Computed formation energy and density of states near the Fermi level for a set of crystals of space group R3m

Using CP2K, we computed the formation energy and density of states near the Fermi level of 11 crystals of space group R3m at the PBE level. The results are listed in the table.

```
crystal      formation energy (eV/atom)  DOS within 0.2 eV of the Fermi level (states/eV per atom)
TaNb3WC5                         -0.484                                                       0.37
Ge2Pb5C3                          1.046                                                       0.25
Si3Sn2Pb2C3                       0.416                                                       0.22
Li4Al2CdPd                       -0.373                                                       0.33
In2B3As4N                         0.219                                                       0.21
HgSiSb2                           0.235                                                       0.34
GeSnC2                            0.753                                                       0.07
MgIrAs2                           0.034                                                       0.53
Ge2Sn5C3                          0.698                                                       0.21
Si5Ge2C3                          0.105                                                       0.22
Ti2CN                            -0.913                                                       0.42
```

The formation energy and the density of states near the Fermi level are inversely correlated: where the formation energy is higher, the density of states near the Fermi level is usually lower. This trend is not without exceptions. Ge2Pb5C3 has a higher formation energy than In2B3As4N (1.046 eV/atom against 0.219 eV/atom), yet its density of states near the Fermi level is higher (0.25 states/eV per atom against 0.21 states/eV per atom). Values of the formation energy span the interval between -0.913 eV/atom, found for Ti2CN, and 1.046 eV/atom, found for Ge2Pb5C3.

The calculations leave open whether all of the crystals considered can be made, as some of them exist only on paper.